In what follows, 12 crystals that contain oxygen are compared by their net spin moment per atom and density, all calculated with PBEsol in Quantum ESPRESSO.

| crystal | net moment per atom (μB) | density (g/cm³) |
|---|---|---|
| Sr2VO4 (I4/mmm) | 0.12 | 5.394 |
| VWO4 (Pmn2_1) | 0.24 | 7.386 |
| Ti4MnFeO8 (F-43m) | 0.49 | 4.778 |
| Ba2TaFeO6 (P4/mmm) | 0.41 | 7.631 |
| Sr2NbFeO6 (P4/mmm) | 0.37 | 5.708 |
| Sr4TiRuO8 (Cmmm) | 0.14 | 5.545 |
| Cu2As2O7 (C2/m) | 0.15 | 4.691 |
| CsVMo2O8 (P-3m1) | 0.17 | 3.811 |
| CaFeSi2O6 (C2/c) | 0.40 | 3.733 |
| Sr2MnFeO6 (P4/mmm) | 0.67 | 5.818 |
| SrTiFe2O6 (R32) | 0.62 | 5.484 |
| TiMnPb2O6 (Fm-3m) | 0.30 | 8.844 |

With 0.67 μB, Sr2MnFeO6 has the largest net spin moment per atom in the table, and Sr2VO4 has the smallest, at 0.12 μB. Across these crystals, the net spin moment per atom does not follow the density in any evident way. For Ti4MnFeO8 and Cu2As2O7, the density is close (4.778 g/cm³ and 4.691 g/cm³), whereas the net spin moment per atom is not (0.49 μB and 0.15 μB).